Below are the Debye temperature, shear modulus and minimum optical phonon frequency of 19 crystals that contain lithium. All values were calculated with PBE, using the unnamed code.

| crystal | elastic Debye temperature (K) | shear modulus (GPa) | min. optical phonon at Γ (cm⁻¹) |
|---|---|---|---|
| Li2MnCoP2 (P-4m2) | 493.2 | 49.3 | 232 |
| LiAl2Co (Heusler) | 597.0 | 70.0 | 220 |
| Li2SnF6 (P-31m) | 421.7 | 33.0 | 165 |
| LiZnCu2 (P4/mmm) | 330.1 | 34.8 | 145 |
| LiTaO3 (R3c) | 501.7 | 82.1 | 134 |
| Li2MgSb (P4/mmm) | 360.1 | 29.7 | 130 |
| Li2MgSn (P4/mmm) | 301.9 | 20.2 | 117 |
| LiSbS3 (R3c) | 317.5 | 25.0 | 91 |
| Li2MgSiS4 (Pmn2_1) | 369.5 | 18.2 | 83 |
| LiAgO (I4/mmm) | 294.8 | 23.6 | 69 |
| LiAgH2 (Pmn2_1) | 333.0 | 22.2 | 55 |
| Li4GeCS6 (Cm) | 273.5 | 10.4 | 54 |
| LiGaAsCl (I2_12_12_1) | 216.1 | 11.4 | 49 |
| Li7Pb2 (Cmmm) | 259.3 | 20.1 | 38 |
| NaLi2Bi3S6 (C2/m) | 242.0 | 22.3 | -29 |
| CsLiMoO4 (F-43m) | 228.3 | 11.8 | -65 |
| Li2TaNbO6 (R-3) | 608.2 | 98.1 | -124 |
| LiTi2BiO6 (P4/mmm) | 526.5 | 74.3 | -227 |
| Li2NbVO6 (R-3) | 743.8 | 99.5 | -353 |

In the table, Li2NbVO6 has the highest shear modulus, at 99.5 GPa, and Li4GeCS6 has the lowest shear modulus, at 10.4 GPa. In most cases, a crystal whose Debye temperature is higher also has a higher shear modulus.

An exception: Li2MgSiS4, with a higher Debye temperature than LiAgO (369.5 K against 294.8 K), has a shear modulus of 18.2 GPa, which is lower than the 23.6 GPa of LiAgO. Mean shear modulus: 64.9 GPa for the 6 crystals that contain oxygen, 28.2 GPa for the rest. The table reports imaginary frequencies as negative values. A structure with at least one of them is not stable in the form shown.